Formation energies of crystals of four elements

Listed here are 11 crystals of four elements with their formation energies, calculated with PBEsol in GPAW. The column for mean atomic mass is derived from the formula alone.

```
crystal       structure  formation energy (eV/atom)  mean atomic mass (u)
Sn2Pb8Te5Se5         Cm                      −0.415                 146.4
In2Cu2Ag3Au        Pmm2                       0.084                 109.7
CsLiPb2Br6       P4/mmm                      −1.175                 103.4
Al4Ga4Sb7As         R3m                      −0.139                  82.1
Cs2InAuCl6       P4/mmm                      −1.331                  79.0
SrTiRu6Si4       P6/mmm                      −0.313                  71.2
Si2SnPbC2            Cm                       0.403                  67.7
CaGe3Se2S2       P4/mmm                      −0.686                  60.0
Hf2WSiO8             Pm                      −2.752                  58.1
InBAsP             P3m1                       0.141                  57.9
TiNbAl3Ni3          R3m                      −0.447                  49.7
```

The formation energy is highest for Si2SnPbC2 and lowest for Hf2WSiO8. No clear relation between the mean atomic mass and the formation energy is apparent in these data. Hf2WSiO8 and InBAsP are close in mean atomic mass (58.1 u, 57.9 u) but not in formation energy (−2.752 eV/atom, 0.141 eV/atom).